I ran PBEsol calculations in VASP 6.6.1 for 12 point defects in crystals that contain tantalum. The table gives their density of states near the Fermi level, outward shift of the neighbours, defect formation energy and maximum shift of a host atom.

| crystal | crystal structure | defect | DOS within 0.4 eV of the Fermi level (states/eV per atom) | mean outward shift of neighbours (Å) | defect formation energy (eV) | max. shift of a host atom (Å) |
|---|---|---|---|---|---|---|
| Ta2Nb3N5 | P-6m2 | Nb vacancy (site 1 of 2), cell of 39 atoms | 0.23 | 0.08 | 4.03 | 0.16 |
| TiTaC2 | R-3m | Ta-on-Ti antisite, cell of 28 atoms | 0.29 | 0.02 | 0.55 | 0.02 |
| TaNb5C2N4 | Cm | Nb vacancy (site 3 of 5), cell of 23 atoms | 0.35 | 0.08 | 3.12 | 0.12 |
| Ta6CN2 | P312 | C-on-N antisite (site 1 of 2), cell of 27 atoms | 0.31 | 0.00 | 1.32 | 0.01 |
| ZrTaB4 | P6/mmm | Ta vacancy, cell of 23 atoms | 0.13 | -0.04 | 2.83 | 0.05 |
| Ta2NbC3 | P-3m1 | Nb vacancy, cell of 23 atoms | 0.28 | 0.03 | 4.75 | 0.11 |
| TaMnB4 | R3m | B vacancy (site 2 of 4), +1% biaxial strain in the (0001) plane, cell of 23 atoms | 0.45 | 0.18 | 2.39 | 0.19 |
| Hf2TaC3 | Immm | C vacancy (site 2 of 2), cell of 29 atoms | 0.22 | 0.08 | 1.16 | 0.15 |
| TaWCN | Pmm2 | N-on-C antisite, cell of 32 atoms | 0.08 | 0.00 | -1.07 | 0.01 |
| ZrTa7C8 | I4/mmm | Ta vacancy (site 3 of 3), cell of 31 atoms | 0.26 | 0.05 | 5.19 | 0.08 |
| Ta3SiC4 | P-43m | Ta vacancy, cell of 31 atoms | 0.45 | 0.20 | 3.94 | 0.21 |
| Ta2Si | I4/mcm | Ta vacancy, cell of 23 atoms | 0.58 | -0.02 | 3.19 | 0.18 |

Crystals with a larger maximum shift of a host atom mostly have a larger outward shift of the neighbours as well. It is a tendency, not a strict rule. Against this, the Ta vacancy in Ta2Si has a larger maximum shift of a host atom than the Ta vacancy in ZrTa7C8 (0.18 Å against 0.08 Å). Its outward shift of the neighbours, -0.02 Å, is smaller than that of the Ta vacancy in ZrTa7C8, 0.05 Å.

These are neutral defects. The energies are given for atoms exchanged with the pure elements.